Crystals of four elements compared by minimum direct gaps

The rows hold 9 crystals of four elements. Their minimum direct gaps are calculated values, obtained with LDA in SIESTA. The mean atomic masses need no calculation. The formulas fix them.

| crystal | mean atomic mass (u) | minimum direct gap (eV) |
|---|---|---|
| Ba2CaMoO6 (I4/m) | 51 | 2.2 |
| Zr2AuIrSn2 (R3m) | 135 | 1.5 |
| Mg2Cd4SeS5 (P3m1) | 61 | 1.1 |
| ZnCdW2O8 (P2) | 56 | 2.9 |
| ZrSnSe3S (P3m1) | 80 | 0.8 |
| HfMnIrGe (F-43m) | 125 | 0.1 |
| Ba2TiSnO6 (Amm2) | 54 | 2.5 |
| SnPbTeS (R3m) | 121 | 0.9 |
| ZrHf2GeO8 (Amm2) | 54 | 2.7 |

- Where the minimum direct gap is larger, the mean atomic mass is mostly lower.
- Zr2AuIrSn2 breaks the tendency. With 1.5 eV, its minimum direct gap is larger than the 0.8 eV of ZrSnSe3S. Its mean atomic mass of 135 u is higher than the 80 u of ZrSnSe3S.
- The 4 crystals that contain oxygen have a mean minimum direct gap of 2.6 eV. The others average 0.9 eV.
- ZnCdW2O8 has the largest minimum direct gap in the table, 2.9 eV. HfMnIrGe has the smallest minimum direct gap, 0.1 eV.